Films that contain cobalt: maximum atomic spin moment and density of states near the Fermi level

We run FLEUR MaX-R8.1 with WC on 7 films that contain cobalt and report their calculated maximum atomic spin moment and density of states near the Fermi level in the table. A relaxation with PBE precedes these calculations and fixes the structures.

\begin{tabular}{lrrrr}
\hline
crystal & crystal structure & film & max. spin moment of an atom (μB) & DOS within 0.2 eV of the Fermi level (states/eV per atom) \\
\hline
Co2Pd7(110) & – & 12 Å, Co at the surface & 2.167 & 1.6 \\
CoIr(11-20) & R-3m & 8.0 Å & 1.802 & 1.5 \\
CoAu(110) & P4/mmm & 9.8 Å & 1.909 & 1.4 \\
CoPd(11-20) & R-3m & 8.0 Å & 2.068 & 1.3 \\
FeCo(110) & – & 8 Å, Co at the surface & 2.533 & 1.0 \\
Fe3Co(010) & Cmmm & 8.1 Å & 2.762 & 0.9 \\
CoSi(110) & – & 10 Å, Co at the surface & 0.589 & 0.6 \\
\hline
\end{tabular}

We find no clear link between the maximum atomic spin moment and the density of states near the Fermi level in this set. The maximum atomic spin moment ranges from 0.589 μB for CoSi(110) to 2.762 μB for Fe3Co(010).